For 14 niobium-doped crystals, the maximum atomic spin moment and change in volume per atom were calculated with r2SCAN, using the unnamed code, and the results are collected in the following table.

| crystal | crystal structure | defect | max. spin moment of an atom (μB) | change in volume (%) |
|---|---|---|---|---|
| Ni2SiO4 | spinel | Nb-doped, cell of 28 atoms | 1.65 | 4.5 |
| TiNiO3 | R-3 | Nb-doped, cell of 40 atoms | 1.64 | 1.2 |
| ZnTe | zinc blende | Nb-doped, cell of 32 atoms | 1.98 | 1.4 |
| La2Ti2O7 | Fd-3m | Nb-doped, cell of 44 atoms | 0.40 | 1.2 |
| Ni3TeO6 | R3 | Nb-doped, cell of 40 atoms | 1.65 | -0.7 |
| HfGeO4 | I4_1/a | Nb-doped, cell of 24 atoms | 0.55 | -0.8 |
| PbTe | rock salt | Nb-doped, cell of 32 atoms | 2.38 | -1.7 |
| SiC | P6_3mc | Nb-doped, cell of 32 atoms | 0.44 | 2.7 |
| CdGeP2 | I-42d | Nb-doped, cell of 32 atoms | 0.56 | 1.0 |
| CaF2 | fluorite | Nb-doped, cell of 24 atoms | 0.69 | -1.1 |
| ZnS | P6_3mc | Nb-doped, cell of 32 atoms | 1.66 | 1.6 |
| GeTe | R3m | Nb-doped, cell of 54 atoms | 2.07 | -0.6 |
| GeO2 | rutile | Nb-doped, cell of 24 atoms | 0.53 | 3.8 |
| Na2MoO4 | spinel | Nb-doped, cell of 56 atoms | 0.20 | 0.6 |

- The largest change in volume per atom in the table is found for Nb-doped Ni2SiO4, at 4.5 %, and the smallest change in volume per atom for Nb-doped PbTe, at -1.7 %.
- The change in volume per atom and the maximum atomic spin moment appear to vary independently of each other in this set.
- A mean change in volume per atom of -0.4 % is obtained for the 4 crystals that contain tellurium, and one of 1.5 % for the rest.